In the following table, 19 crystals that contain nitrogen are compared by their minimum direct gap and density, as calculated with LDA in VASP 6.6.1. Values of the mean atomic mass come from the chemical formula alone and are not outputs of the calculations.

| crystal | structure | mean atomic mass (u) | minimum direct gap (eV) | density (g/cm³) |
|---|---|---|---|---|
| AlGaIn4N6 | P3m1 | 53 | 0.4 | 6.508 |
| YSc2In2N5 | I4mm | 48 | 0.5 | 6.536 |
| Sc3GaIn2N6 | C2/m | 43 | 0.8 | 6.431 |
| B6PN5 | P-62m | 14 | 0.9 | 2.360 |
| Ga3InN4 | P-43m | 48 | 1.2 | 6.562 |
| Y3In5N8 | Cmm2 | 60 | 1.2 | 7.656 |
| YGaN2 | P3m1 | 47 | 1.3 | 5.439 |
| HfGe5N8 | I-4 | 47 | 1.7 | 6.619 |
| ScAl2BN4 | P3m1 | 21 | 2.0 | 3.422 |
| HfSi2N4 | R3m | 42 | 2.4 | 6.981 |
| ScGa2N3 | I-4m2 | 38 | 2.4 | 5.227 |
| Ga3AlN4 | P-43m | 37 | 2.5 | 5.570 |
| CaTiN2 | I-42d | 29 | 2.5 | 3.546 |
| Sc2AlIn3N6 | C2/m | 45 | 2.6 | 6.756 |
| BeGeN2 | I-42d | 27 | 3.1 | 4.987 |
| ScGaN2 | Pna2_1 | 36 | 3.2 | 4.803 |
| ZrSi2N4 | I-42d | 29 | 3.3 | 4.708 |
| AlBN2 | Cm | 16 | 3.4 | 3.097 |
| YAl5N6 | R3 | 26 | 3.6 | 3.795 |

Values of the density extend from 7.656 g/cm³ in the case of Y3In5N8 to 2.360 g/cm³ in the case of B6PN5. There is a general tendency for the density to be higher when the mean atomic mass is higher. The tendency does not hold for AlGaIn4N6 and HfSi2N4: AlGaIn4N6 has the higher mean atomic mass of the two, 53 u against 42 u, but its density, 6.508 g/cm³, is lower than that of HfSi2N4, 6.981 g/cm³. Despite heavier atoms, AlGaIn4N6 is less dense than HfSi2N4. Its volume per atom of 13.61 Å³, compared with 9.88 Å³ for HfSi2N4, accounts for this, since density is mean atomic mass over volume per atom. Similarly, YSc2In2N5 has a higher mean atomic mass than Sc2AlIn3N6 (48 u and 45 u, respectively), whereas its density is lower, at 6.536 g/cm³ against 6.756 g/cm³ for Sc2AlIn3N6. The lower density of YSc2In2N5 compared with Sc2AlIn3N6 comes entirely from volume. Each atom of YSc2In2N5 occupies 12.16 Å³, against 11.17 Å³ in Sc2AlIn3N6, which more than offsets the heavier atoms of YSc2In2N5. The 3 crystals that contain boron have a mean density of 2.960 g/cm³, compared with 5.758 g/cm³ for the rest. In most cases, LDA slightly underestimates volumes and therefore slightly overestimates densities. It remains open, from calculations like these, whether each crystal can be made. Some of them exist only on paper.